Transverse speed of sound, longitudinal speed of sound and lattice parameter a of crystals of space group P31m that contain nitrogen

The table lists transverse speed of sound, longitudinal speed of sound and lattice parameter a for 6 crystals of space group P31m that contain nitrogen, calculated with PET-OMat-S+D3(BJ) in UPET.

| crystal | transverse speed of sound (km/s) | longitudinal speed of sound (km/s) | a (Å) |
|---|---|---|---|
| In6As5N | 2.102 | 4.0 | 7.2338 |
| Zr2TiZn3N6 | 3.352 | 6.7 | 5.5667 |
| Mg3SiSn2N6 | 3.831 | 6.9 | 5.7318 |
| AlGa9In2N12 | 4.023 | 7.0 | 5.6235 |
| Al2Ga9InN12 | 4.339 | 7.5 | 5.5605 |
| Mg3Si2SnN6 | 4.355 | 7.9 | 5.5194 |

The lattice parameter a is largest for In6As5N, at 7.2338 Å, and smallest for Mg3Si2SnN6, at 5.5194 Å. The lattice parameter a and the longitudinal speed of sound tend to move in opposite directions: a larger lattice parameter a mostly comes with a lower longitudinal speed of sound. Mg3SiSn2N6 does not fit this trend. Its lattice parameter a is larger than that of Zr2TiZn3N6 (5.7318 Å against 5.5667 Å), yet its longitudinal speed of sound is higher (6.9 km/s against 6.7 km/s).